The table below lists the defect formation energy, maximum gap near the Fermi level and outward shift of the neighbours of 13 point defects in crystals that contain oxygen. All values were calculated with r2SCAN in VASP.

```
crystal    crystal structure                                             defect  defect formation energy (eV)  max. gap near the Fermi level (eV)  mean outward shift of neighbours (Å)
MgZn4CdO6               P3m1  Mg-on-Zn antisite (site 4 of 4), cell of 36 atoms                          −2.5                                 0.7                                 −0.02
HfTi3O8                 C222  Hf-on-Ti antisite (site 2 of 2), cell of 36 atoms                          −1.3                                 2.7                                  0.08
MgAl4CdO8              F-43m                Mg-on-Al antisite, cell of 28 atoms                           3.4                                 4.3                                  0.12
Zn4GeSnO8              F-43m          O vacancy (1-fold site), cell of 27 atoms                           3.8                                 1.3                                 −0.10
NaTlO2                  R-3m                       Na vacancy, cell of 27 atoms                           4.4                                 1.1                                  0.12
NaLaW2O8                 I-4          O vacancy (site 1 of 2), cell of 23 atoms                           5.7                                 2.6                                  0.04
K6Si2O7               P2_1/c          O vacancy (site 2 of 4), cell of 29 atoms                           6.1                                 2.6                                 −0.11
Ta3NbO10                  P1         O vacancy (site 1 of 10), cell of 27 atoms                           6.6                                 2.1                                 −0.13
ZrHf2GeO8               P2/m                Ge-on-Hf antisite, cell of 24 atoms                           6.7                                 2.8                                 −0.12
BiVO4                 I4_1/a                       Bi vacancy, cell of 23 atoms                           7.7                                 1.5                                  0.23
BPO4                     I-4                        B vacancy, cell of 29 atoms                          11.9                                 6.3                                  0.11
GeSn3O8                 Immm         Sn vacancy (site 2 of 2), cell of 23 atoms                          12.1                                 0.7                                  0.08
Si3SnO8                 Cmmm         Si vacancy (site 2 of 2), cell of 23 atoms                          14.1                                 3.9                                  0.14
```

The outward shift of the neighbours and the defect formation energy did not appear to be related in any clear way.

The defect energies were for neutral defects, with atoms exchanged with the pure elements.